## Band gap, mean nearest-neighbour distance and effective electron mass across crystals that contain tin

The table lists the band gap, mean nearest-neighbour distance and effective electron mass of 14 crystals that contain tin, calculated with PBE+D3(BJ) in VASP.

<table>
<tr><th>crystal</th><th>structure</th><th>band gap (eV)</th><th>mean nearest-neighbour distance (Å)</th><th>electron mass (mₑ)</th></tr>
<tr><td>Sn3Se4S2</td><td>P3m1</td><td>0.59</td><td>2.6721</td><td>0.3</td></tr>
<tr><td>ZrSnSe2S2</td><td>P-3m1</td><td>0.34</td><td>2.6364</td><td>0.5</td></tr>
<tr><td>HfSn2S6</td><td>P-3m1</td><td>1.03</td><td>2.5654</td><td>0.5</td></tr>
<tr><td>HfSn3S8</td><td>C2/m</td><td>0.46</td><td>2.5645</td><td>0.5</td></tr>
<tr><td>GeSn3SeS7</td><td>P3m1</td><td>0.36</td><td>2.5583</td><td>0.4</td></tr>
<tr><td>TiSn4S10</td><td>C2/m</td><td>0.38</td><td>2.5309</td><td>1.4</td></tr>
<tr><td>PtSn3Se2S6</td><td>Cm</td><td>0.61</td><td>2.5280</td><td>0.6</td></tr>
<tr><td>MgSnS2</td><td>I4mm</td><td>1.21</td><td>2.5116</td><td>0.6</td></tr>
<tr><td>GeSnS4</td><td>P2/m</td><td>0.83</td><td>2.4626</td><td>0.5</td></tr>
<tr><td>CdSnO2</td><td>Cm</td><td>0.87</td><td>2.1450</td><td>0.2</td></tr>
<tr><td>ZnSn3O4</td><td>Amm2</td><td>0.75</td><td>2.1142</td><td>0.4</td></tr>
<tr><td>ZnSnO2</td><td>I4mm</td><td>1.16</td><td>2.1079</td><td>0.2</td></tr>
<tr><td>ZnSnO2</td><td>Imma</td><td>1.30</td><td>2.0760</td><td>0.2</td></tr>
<tr><td>ZnSnO3</td><td>C2/m</td><td>1.53</td><td>1.9784</td><td>0.2</td></tr>
</table>

Crystals with a larger band gap mostly have a smaller mean nearest-neighbour distance. Compare HfSn2S6 with PtSn3Se2S6: HfSn2S6 has the larger band gap (1.03 eV versus 0.61 eV) but the larger mean nearest-neighbour distance (2.5654 Å versus 2.5280 Å). Sn3Se4S2 and GeSn3SeS7 form one more exception. Sn3Se4S2 has the larger band gap, 0.59 eV against 0.36 eV, but the mean nearest-neighbour distance of Sn3Se4S2, at 2.6721 Å, is larger than the 2.5583 Å we find for GeSn3SeS7. We cannot tell from such calculations whether each of these crystals can be made, and some exist only on paper.